# Band gap, density and mean nearest-neighbour distance for a set of crystals that contain carbon

Below you will find 14 crystals that contain carbon, together with their band gap, density and mean nearest-neighbour distance. These numbers were calculated using Quantum ESPRESSO 7.5 and PBE+D3. Bear in mind that the mean atomic mass needs no calculation of this kind, since it comes straight from the formula.

| crystal | structure | band gap (eV) | density (g/cm³) | mean atomic mass (u) | mean nearest-neighbour distance (Å) |
|---|---|---|---|---|---|
| CaCO3 | R-3c | 5.08 | 2.7 | 20.02 | 1.5109 |
| Si5C3 | P-43m | 0.00 | 2.9 | 22.06 | 1.9903 |
| MgCO3 | R-3c | 5.04 | 2.9 | 16.86 | 1.4586 |
| SiC | zinc blende | 1.37 | 3.2 | 20.05 | 1.8899 |
| SiC | wurtzite | 2.30 | 3.2 | 20.05 | 1.8864 |
| KZnCO3F | P-6m2 | 1.27 | 3.4 | 26.21 | 1.6946 |
| BC2N | Pmm2 | 1.71 | 3.5 | 12.21 | 1.5479 |
| CaCdC2O6 | R-3 | 3.45 | 3.7 | 27.25 | 1.5062 |
| SiC | rock salt | 0.00 | 4.1 | 20.05 | 2.0178 |
| GeSiC2 | P-4m2 | 1.51 | 4.6 | 31.18 | 1.9202 |
| CdCO3 | R-3c | 2.70 | 4.8 | 34.48 | 1.5010 |
| Ge2CO2 | I-4m2 | 1.45 | 5.1 | 37.85 | 1.8482 |
| SiSnC2 | P-4m2 | 1.14 | 5.4 | 42.70 | 1.9887 |
| SiPbC2 | P-4m2 | 1.02 | 7.8 | 64.83 | 2.0152 |

In most cases, a crystal whose band gap is larger has a smaller mean nearest-neighbour distance. Compare GeSiC2 with KZnCO3F. Although GeSiC2 has the larger band gap of the two (1.51 eV and 1.27 eV), its mean nearest-neighbour distance of 1.9202 Å is larger than the 1.6946 Å of KZnCO3F. The largest mean nearest-neighbour distance in this table is that of SiC (rock salt), 2.0178 Å, while the smallest is that of MgCO3, 1.4586 Å.

Keep in mind that PBE+D3 tends to give band gaps smaller than those measured.